## Table of elastic constant C12, shear modulus and maximum zone-centre phonon frequency without LO shift for crystals of space group I4mm

This table holds calculated elastic constant C12, shear modulus and maximum zone-centre phonon frequency without LO shift for 10 crystals of space group I4mm. The calculations used PET-OMAD-S and were run in UPET.

| crystal | C12 (GPa) | shear modulus (GPa) | max. phonon at Γ, no LO shift (cm⁻¹) |
|---|---|---|---|
| TiTaVC3 | 213.04 | 174.6 | 741 |
| VW3Si7Ge | 58.62 | 158.3 | 416 |
| NbW3Si7Ge | 55.83 | 152.6 | 396 |
| ZrW3Si7Ge | 54.54 | 134.4 | 387 |
| ZrTiMoN3 | 272.46 | 90.8 | 594 |
| AlCuRu | 174.56 | 56.5 | 310 |
| Pt6GeSb | 221.99 | 34.9 | 180 |
| MgGa3Pt | 80.20 | 27.0 | 258 |
| Hg4PbSe2S3 | 48.66 | 21.6 | 275 |
| SrMg2ZnIn | 37.25 | 11.3 | 229 |

- At the top of the maximum zone-centre phonon frequency without LO shift range is TiTaVC3 with 741 cm⁻¹, and at the bottom is Pt6GeSb with 180 cm⁻¹.
- Crystals with a higher shear modulus mostly have a higher maximum zone-centre phonon frequency without LO shift as well.
- NbW3Si7Ge does not follow this: its shear modulus is higher than that of ZrTiMoN3 (152.6 GPa against 90.8 GPa), yet its maximum zone-centre phonon frequency without LO shift is lower (396 cm⁻¹ against 594 cm⁻¹).
- Another exception concerns Pt6GeSb and Hg4PbSe2S3: Pt6GeSb has the higher shear modulus (34.9 GPa against 21.6 GPa), yet its maximum zone-centre phonon frequency without LO shift of 180 cm⁻¹ is lower than the 275 cm⁻¹ of Hg4PbSe2S3.